Calculated density, lattice parameter c and mean nearest-neighbour distance for crystals with the rutile structure

Calculations with PBE+D3(BJ) in Quantum ESPRESSO 7.5 were carried out for 7 crystals with the rutile structure, and the resulting density, lattice parameter c and mean nearest-neighbour distance are tabulated below.

```
crystal  density (g/cm³)   c (Å)  mean nearest-neighbour distance (Å)
SnSe2               5.55  4.0203                                 2.68
SnS2                4.34  3.8034                                 2.52
PbO2                9.16  3.4329                                 2.18
SnO2                6.74  3.2309                                 2.08
AuO2               10.50  3.4105                                 2.03
GeO2                6.04  2.8997                                 1.89
SiO2                4.21  2.6822                                 1.77
```

Where the mean nearest-neighbour distance is larger, the lattice parameter c is usually larger too. An exception is SnO2: its mean nearest-neighbour distance is larger than that of AuO2 (2.08 Å against 2.03 Å), yet its lattice parameter c is smaller (3.2309 Å against 3.4105 Å).

A lattice parameter c of 4.0203 Å is calculated for SnSe2, the largest value in the table. The smallest, 2.6822 Å, belongs to SiO2. In the series SiO2 2.6822 Å, GeO2 2.8997 Å, SnO2 3.2309 Å, PbO2 3.4329 Å, one element moves down its group at each step, and the lattice parameter c rises each time.